**Computed elastic constant C11 and mean nearest-neighbour distance for a set of crystals that contain zinc**

The following table holds the elastic constant C11 and mean nearest-neighbour distance of 18 crystals that contain zinc. The values come from calculations in GPAW with r2SCAN.

```
crystal,C11 (GPa),mean nearest-neighbour distance (Å)
ZnCd3Te4 (P-43m),56.3,2.7245
ZnCdTe2 (I-42d),62.1,2.6913
ZnIn2S4 (P-42m),65.5,2.3824
ZnTe (zinc blende),72.2,2.6402
ZnCdSe2 (I-42d),77.3,2.5031
ZnCd2Se3 (P3m1),81.7,2.5483
Zn2Cd2SeS3 (P3m1),90.5,2.4165
ZnTe (P6_422),91.9,2.6825
ZnSnAs2 (I-42d),94.3,2.5006
ZnAlSbSe (R3m),99.8,2.5121
Zn2AlAgS4 (I-42m),100.0,2.3144
CdZnS2 (P-4m2),109.5,2.3936
Zn3Sn (Cu3Au type),110.3,2.9218
ZnGeAs2 (I-42d),112.1,2.4436
LiZnP (half-Heusler),137.8,2.4701
TiZn (CsCl type),151.1,2.7049
ZnS (rock salt),151.5,2.5316
ZnRh (CsCl type),252.0,2.5977
```

The elastic constant C11 and the mean nearest-neighbour distance appear unrelated in these data. CdZnS2 and Zn3Sn have nearly the same elastic constant C11 (109.5 GPa and 110.3 GPa) but clearly different mean nearest-neighbour distances (2.3936 Å and 2.9218 Å).